Calculations with r2SCAN in VASP gave the band gaps listed here. The table holds 9 crystals that contain strontium. The crystal structures were relaxed beforehand with PBEsol. The mean atomic mass is not a calculated result. It follows from the formula.

| crystal | band gap (eV) | mean atomic mass (u) |
|---|---|---|
| SrCaSn2O6 (Fm-3m) | 2.4 | 46 |
| BaSrIn2As2 (Pm) | 0.4 | 101 |
| BaSrTi2O6 (I4mm) | 2.3 | 42 |
| SrSbNO2 (I4/mcm) | 0.0 | 51 |
| SrMoSO2 (P4/mmm) | 0.0 | 50 |
| Sr5AlAg4 (P4/mmm) | 0.0 | 90 |
| BaSrNiAsO6 (F-43m) | 0.0 | 45 |
| BaSrZrHfO6 (F-43m) | 4.0 | 59 |
| Sr4Zr3HfO12 (P4/m) | 4.4 | 50 |

There is no clear link between band gap and mean atomic mass in these data. A caveat: calculations of this kind cannot tell us if every crystal here can be made. Some are known only on paper.